**Distance to the site's neighbours and change in volume per atom across a set of point defects in crystals that contain indium**

Each row of the table is one of 11 point defects in crystals that contain indium, and the columns give the distance to the site's neighbours and change in volume per atom. These values were obtained by calculation with PBE in the unnamed code.

| crystal | crystal structure | defect | mean distance to neighbours (Å) | change in volume (%) |
|---|---|---|---|---|
| GaInO3 | P6_3/mmc | Ge-doped, cell of 30 atoms | 1.8997 | 1.117 |
| GaInTe2 | P4/mmm | 25% Pb | 3.1511 | 2.300 |
| YSc2In2N5 | Immm | 4% Si | 2.5679 | 3.442 |
| InCuSe2 | I-42d | Sn-doped, cell of 32 atoms | 2.7590 | 0.780 |
| Ga5InN6 | P3m1 | Pb-doped, cell of 36 atoms | 2.2914 | 3.253 |
| In3SbAs2 | Pm | Se-doped, cell of 24 atoms | 2.8140 | −0.246 |
| YInN2 | Imm2 | Ti-doped, cell of 32 atoms | 2.2597 | −1.288 |
| InN | wurtzite | 12.5% Pb | 2.2762 | 2.820 |
| Ga5In2As2P5 | R3m | 25% Se | 2.5759 | 1.583 |
| In2CO | R3m | N-doped, cell of 28 atoms | 2.2108 | −0.509 |
| InAs | zinc blende | 6.25% Si | 2.4491 | −0.952 |

Scanning the change in volume per atom column, you will find the largest value for YSc2In2N5 with 4% Si, at 3.442 %, and the smallest for Ti-doped YInN2, at −1.288 %. Plotting distance to the site's neighbours against change in volume per atom for these crystals would give no clear trend. Splitting the table helps here. Crystals that contain gallium, 4 in all, average 2.063 % in change in volume per atom, and the rest average 0.578 %.